# Crystals of four elements, calculated band gap, effective electron mass and density

Calculations with PBE in SIESTA gave the band gap, effective electron mass and density of 8 crystals of four elements, which are listed here.

\begin{tabular}{lrrr}
\hline
crystal & band gap (eV) & electron mass (mₑ) & density (g/cm³) \\
\hline
ScGaP2O8 (P-4) & 4.837 & 0.7 & 2.534 \\
Ge2SeSO6 (Pm) & 2.321 & 0.6 & 3.535 \\
RbYSeO (Pmm2) & 0.798 & 0.4 & 3.668 \\
Sc2AlGaO6 (P-6m2) & 2.901 & 0.5 & 4.246 \\
Li3GaIn2O6 (C2/m) & 2.360 & 0.3 & 5.309 \\
ZrHf2TiO8 (P2) & 2.959 & 0.9 & 6.278 \\
HfZn4SnO8 (F-43m) & 0.950 & 0.2 & 6.769 \\
HfGaN2F (P-6m2) & 1.494 & 0.2 & 7.788 \\
\hline
\end{tabular}

As a rule, though with exceptions, the crystals with a larger effective electron mass also have a larger band gap. RbYSeO and HfGaN2F run against this tendency: RbYSeO has the larger effective electron mass (0.4 mₑ against 0.2 mₑ), yet its band gap is smaller (0.798 eV against 1.494 eV).